## Calculated elastic constant C12, longitudinal speed of sound and elastic constant C11 of crystals with the antifluorite structure

Here we look at 6 crystals with the antifluorite structure. For each one, the elastic constant C12, longitudinal speed of sound and elastic constant C11 were calculated with WC, using GPAW.

```
crystal  C12 (GPa)  longitudinal speed of sound (km/s)  C11 (GPa)
Mg2Sn           28                                4.76      77.15
Mg2Pb           26                                3.66      67.49
Mg2Si           25                                7.65     118.85
Mg2Ge           23                                5.97     112.02
Be2C            20                               14.43     570.36
Mg2C             0                                9.01     284.28
```

The longitudinal speed of sound ranges from 3.66 km/s for Mg2Pb up to 14.43 km/s for Be2C. Sorting the table by longitudinal speed of sound puts the crystals in precisely the same order as sorting it by elastic constant C11.